# Films with (110) faces: work function and density of states near the Fermi level

Calculated work function and density of states near the Fermi level of 18 films with (110) faces (r2SCAN, VASP 6.6.1). The structures used here were relaxed with PBE in advance.

```
crystal       crystal structure    film  work function (eV)  DOS within 0.2 eV of the Fermi level (states/eV per atom)
Nb(110)                     bcc   9.4 Å                 4.6                                                       1.29
Ta(110)                     bcc  14.1 Å                 4.8                                                       1.24
Nb3Mo4(110)                C2/m   9.2 Å                 3.7                                                       0.94
Mo(110)                     bcc   6.7 Å                 4.7                                                       0.92
LuAuSn(110)        half-Heusler   7.1 Å                 4.3                                                       0.90
K(110)                      bcc  14.9 Å                 2.4                                                       0.85
ScRu(110)             CsCl type  18.2 Å                 4.1                                                       0.84
TiAlNi2(110)            Heusler   8.3 Å                 4.3                                                       0.67
TiNbRu2(110)             P4/mmm   8.7 Å                 4.5                                                       0.66
Ni3Sn4(110)                C2/m   7.7 Å                 4.6                                                       0.64
Al3Rh(110)               P4/mmm   6.1 Å                 4.6                                                       0.63
LaPtGe(110)              I4_1md   4.6 Å                 3.0                                                       0.53
AgPb(110)             CsCl type  10.4 Å                 4.1                                                       0.51
IrTe2(110)                 C2/m   9.3 Å                 5.1                                                       0.48
LiPd2Sb(110)            Heusler   9.0 Å                 4.2                                                       0.48
Zr2HfN3(110)             I4/mmm   4.6 Å                 2.5                                                       0.45
AlNiAg(110)                I4mm   8.5 Å                 4.7                                                       0.43
FeCo(110)             CsCl type  10.0 Å                 4.9                                                       0.43
```

Density of states near the Fermi level and work function show no clear relation in this table. The work function ranges from 2.4 eV for K(110) to 5.1 eV for IrTe2(110).